Calculated outward shift of the neighbours and defect formation energy of point defects in crystals that contain magnesium

Calculations with PET-MAD-S 1.6 in UPET 0.3.1 have now been completed for 14 point defects in crystals that contain magnesium, and the table presents the resulting outward shift of the neighbours and defect formation energy.

```
crystal      crystal structure                                                                   defect  mean outward shift of neighbours (Å)  defect formation energy (eV)
MgPbSeC                    R3m                                       Se-on-C antisite, cell of 28 atoms                                   0.3                          -5.5
LuMgGa3In3               P-4m2  Mg-on-Ga antisite (next to 2 Ga, 6 In, 2 Lu and 2 Mg), cell of 32 atoms                                   0.0                          -0.3
MgCuPI                    Pmm2                                       P-on-Cu antisite, cell of 32 atoms                                   0.0                          -0.2
MgTl                 CsCl type                                             Mg vacancy, cell of 31 atoms                                  -0.1                           0.1
MgAl2                     Cmmm                               Al vacancy (site 2 of 3), cell of 35 atoms                                   0.0                           0.6
Mg2Cd3Ag3                P-6m2                                             Cd vacancy, cell of 23 atoms                                  -0.1                           0.7
Li2Mg3As2Se             P4/mmm                               Mg vacancy (6-fold site), cell of 31 atoms                                   0.1                           2.4
MgTe                 rock salt                                             Te vacancy, cell of 53 atoms                                   0.3                           2.4
Ba2MgP2                   Ibam                                             Mg vacancy, cell of 29 atoms                                   0.2                           2.5
MgSn2Pb2Se5               Imm2                     Se vacancy (next to 4 Pb and 2 Sn), cell of 29 atoms                                  -0.2                           2.5
Mg2AlB6                 P6/mmm                                B vacancy (site 1 of 2), cell of 35 atoms                                   0.1                           2.5
Mg5TeS4                   R-3m                               Mg vacancy (site 3 of 3), cell of 29 atoms                                   0.1                           3.5
MgSnAs2                    R3m                                             Mg vacancy, cell of 27 atoms                                  -0.4                           3.6
MgAl2Se2S2              I4_1md                                             Al vacancy, cell of 27 atoms                                   0.1                           5.6
```

No clear relation between outward shift of the neighbours and defect formation energy is apparent in this table. The values of defect formation energy are bounded by those of the Al vacancy in MgAl2Se2S2 and the Se-on-C antisite in MgPbSeC, at 5.6 eV and -5.5 eV respectively.

The defects are neutral, and their energies refer to atoms exchanged with the pure elements.